### Results for crystals of space group P4/mmm: density of states near the Fermi level, volume per atom and net spin moment per atom

The table lists 16 crystals of space group P4/mmm with their density of states near the Fermi level, volume per atom and net spin moment per atom, all calculated with PBE in VASP.

| crystal | DOS within 0.2 eV of the Fermi level (states/eV per atom) | volume per atom (Å³) | net moment per atom (μB) |
|---|---|---|---|
| MnAlInNi | 0.59 | 14.582 | 0.65 |
| TiAl2Co | 0.79 | 13.880 | 0.02 |
| VZnSO2 | 0.31 | 13.707 | 0.14 |
| Mn3Zn2Ga | 0.67 | 13.490 | 1.40 |
| Co2PdPt | 1.20 | 13.409 | 1.14 |
| Ti2Nb2Co5Ni | 1.08 | 13.237 | 0.42 |
| Sr2TaRuO6 | 0.26 | 13.040 | 0.11 |
| Sr2NbRuO6 | 0.25 | 12.968 | 0.12 |
| Sr2MnCoO5 | 0.66 | 12.552 | 0.63 |
| La2ScFeO6 | 0.44 | 12.474 | 0.23 |
| Fe2Co2NiPt | 0.89 | 12.200 | 1.70 |
| NaLaRu2O6 | 0.70 | 12.173 | 0.10 |
| FeCoNi5Pt | 1.18 | 11.674 | 1.02 |
| LaV2AgO6 | 0.30 | 11.420 | 0.18 |
| Sr2MnCrO6 | 0.42 | 11.397 | 0.50 |
| Cr6PdRuN2 | 1.07 | 11.339 | 0.43 |

There is no clear connection here between the volume per atom and the net spin moment per atom. Taking only the 3 crystals that contain lanthanum, the mean volume per atom comes to 12.022 Å³, against 12.883 Å³ for the remaining ones.

Some of these crystals exist only on paper. Calculations like these do not show which of them can be made.